### Minimum direct gaps of crystals that contain gallium

The 9 crystals that contain gallium in the table come with their minimum direct gaps. These are PBE+D3 results from PySCF. All calculations start from structures relaxed with PBEsol. Mean atomic masses were not calculated. They were taken from the formulas.

| crystal | structure | minimum direct gap (eV) | mean atomic mass (u) |
|---|---|---|---|
| AlGa2BN4 | Pm | 2.949 | 29.16 |
| Al2Ga3InP6 | P3m1 | 1.277 | 46.98 |
| Al2Ga3InN6 | P3m1 | 0.929 | 38.50 |
| Al2Ga3InAs6 | P3m1 | 0.248 | 68.96 |
| GaIn3P4 | P-43m | 0.820 | 67.26 |
| AlGa2BAs4 | Pm | 0.213 | 59.62 |
| GaAlN2 | P3m1 | 2.899 | 31.18 |
| Al2GaInN4 | P-42m | 1.993 | 36.82 |
| GaP | zinc blende | 1.808 | 50.35 |

A larger minimum direct gap mostly goes with a lower mean atomic mass here. The tendency does not hold for GaP compared with Al2Ga3InN6. GaP has the larger minimum direct gap, 1.808 eV against 0.929 eV. Its mean atomic mass of 50.35 u is still higher than the 38.50 u of Al2Ga3InN6. In the series Al2Ga3InN6 0.929 eV, Al2Ga3InP6 1.277 eV, Al2Ga3InAs6 0.248 eV, the minimum direct gap shows no steady trend. Averaged over the 4 crystals that contain nitrogen, the minimum direct gap is 2.192 eV. For the rest it is 0.873 eV. The largest minimum direct gap in the table belongs to AlGa2BN4, at 2.949 eV. The smallest belongs to AlGa2BAs4, at 0.213 eV.